Listed below are 11 crystals of space group C2/m together with their density, volume per atom and formation energy, as calculated with PBEsol using VASP 6.6.1. The mean atomic mass requires no calculation, since it is determined by the formula alone.

```
crystal     mean atomic mass (u)  density (g/cm³)  volume per atom (Å³)  formation energy (eV/atom)
YGaInAs3                   83.04             6.28                21.967                      -0.405
FeNiRu2                    79.17            10.83                12.139                       0.149
WMo2N3                     69.63            11.73                 9.858                      -0.563
AlGaSe3                    66.72             4.93                22.483                      -0.571
Mg6Sb2AsP                  49.52             3.27                25.165                      -0.342
LiTaO3                     47.18             6.56                11.939                      -2.730
LiInO                      45.92             4.68                16.299                      -1.110
Al5Ag                      40.46             4.12                16.325                      -0.006
Co2NiSi6                   38.34             5.06                12.592                      -0.574
Na2Cu2TeO6                 36.06             4.83                12.405                      -1.180
Mn3CrAgO8                  34.82             4.75                12.162                      -1.587
```

Of all entries, Mg6Sb2AsP shows the largest volume per atom and WMo2N3 the smallest, with values of 25.165 Å³ and 9.858 Å³. In general, a higher density goes with a smaller volume per atom, although the trend is not strict. The comparison of YGaInAs3 with Mn3CrAgO8 departs from the trend: the density is 6.28 g/cm³ for YGaInAs3 and 4.75 g/cm³ for Mn3CrAgO8, but the volume per atom is 21.967 Å³ and 12.162 Å³, so YGaInAs3 has the larger value. The higher density of YGaInAs3 despite its larger volume per atom follows from its mean atomic mass, 83.04 u compared with 34.82 u for Mn3CrAgO8.

Calculations such as these cannot establish that every crystal here can be made, and some of the crystals exist only on paper.